## Calculated elastic constant C13, elastic constant C33, Poisson's ratio and elastic constant C12 for crystals of four elements

The table lists the elastic constant C13, elastic constant C33, Poisson's ratio and elastic constant C12 of 8 crystals of four elements, all calculated with revPBE+D3(BJ) in CP2K.

| crystal | C13 (GPa) | C33 (GPa) | Poisson's ratio | C12 (GPa) |
|---|---|---|---|---|
| Cd2HgTe2Se (I-4m2) | 40.87 | 51.00 | 0.3835 | 31.2 |
| Cd2HgSe2S (I-4m2) | 49.35 | 60.52 | 0.3944 | 37.1 |
| Cd3Hg2SeS4 (R3m) | 43.02 | 82.98 | 0.3982 | 48.5 |
| Zn2Cd3SeS4 (R3m) | 45.70 | 112.85 | 0.3718 | 46.5 |
| Zn2Hg2SeS3 (P3m1) | 45.62 | 118.29 | 0.3676 | 48.6 |
| Mg2GeSnO6 (R3) | 70.10 | 244.36 | 0.2560 | 117.9 |
| Si3Ge2PbC2 (P3m1) | 28.54 | 244.99 | 0.2500 | 61.6 |
| Si3Ge2SnC2 (P3m1) | 31.84 | 276.66 | 0.2396 | 66.0 |

On the whole, the crystals with the higher Poisson's ratio have the lower elastic constant C33. Cd3Hg2SeS4 and Cd2HgTe2Se break the tendency. The Poisson's ratio is higher for Cd3Hg2SeS4 (0.3982, against 0.3835), while the elastic constant C33 is higher for Cd3Hg2SeS4 (82.98 GPa, against 51.00 GPa).

Keep in mind that calculations like these do not reveal whether the crystals can all be made. Some of them exist only on paper.